Table of volume per atom and Young's modulus for crystals that contain oxygen

The following table gives calculated volume per atom and Young's modulus for 14 crystals that contain oxygen. The calculations used SevenNet-l3i5+D3(BJ) as implemented in SevenNet 0.13.0.

```
crystal    structure  volume per atom (Å³)  Young's modulus (GPa)
Ba3Ta2O8        R-3m                  17.8                  66.36
LaTaPb2O6        R-3                  15.5                  93.61
AlInPO5           P1                  11.8                 101.26
HfZn2SnO6         Cm                  12.5                 119.81
ScAlCu2O4       P2/m                  11.3                 147.09
YInO3            R32                  13.9                 148.33
Al2PO5           P-1                   9.9                 153.56
Ga2SiO5         Pnnm                  11.9                 166.32
GeSnBi2O7       Imma                  13.0                 183.64
ScTa2AlO8         P2                  11.0                 206.69
Ti2SiGeO8      I-4m2                  10.2                 217.62
MgZnSi2O6     Pmc2_1                   8.3                 333.88
SiGe3O8         C2/m                   9.1                 352.18
SiGeO4          Cmmm                   8.6                 392.09
```

A larger volume per atom tends to go with a lower Young's modulus, although not in every case. GeSnBi2O7 has a larger volume per atom than ScAlCu2O4 (13.0 Å³ against 11.3 Å³), yet its Young's modulus is higher, at 183.64 GPa against 147.09 GPa. The tendency is also broken by YInO3 and AlInPO5, since the larger volume per atom belongs to YInO3 (13.9 Å³, against 11.8 Å³ for AlInPO5) while YInO3 has the higher Young's modulus (148.33 GPa, against 101.26 GPa). The Young's modulus ranges from 66.36 GPa for Ba3Ta2O8 to 392.09 GPa for SiGeO4. Of the entries, 5 contain silicon. Their Young's modulus averages 292.42 GPa, against 135.59 GPa for the others.